**Calculated lattice parameter b and lattice parameter c of crystals of space group Pnnm that contain tin**

The table lists the lattice parameter b and lattice parameter c of 6 crystals of space group Pnnm that contain tin, calculated with PBE in Quantum ESPRESSO. The mean atomic mass is derived from the formula of each crystal and is not a calculated quantity.

```
crystal,b (Å),mean atomic mass (u),c (Å)
NiCuSn2,7.03,89.91,4.058
CoCuSn2,7.12,89.97,3.987
CuPdSn2,7.14,101.85,4.170
CuAgSn2,7.37,102.21,4.373
CuPtSn2,7.11,124.01,4.252
CuAuSn2,7.40,124.48,4.384
```

The largest lattice parameter b in the table belongs to CuAuSn2, at 7.40 Å. The smallest lattice parameter b belongs to NiCuSn2, at 7.03 Å. Crystals with a larger lattice parameter b tend to have a larger lattice parameter c. CoCuSn2 and NiCuSn2 run against this tendency: CoCuSn2 has the larger lattice parameter b (7.12 Å against 7.03 Å), yet its lattice parameter c is smaller (3.987 Å against 4.058 Å).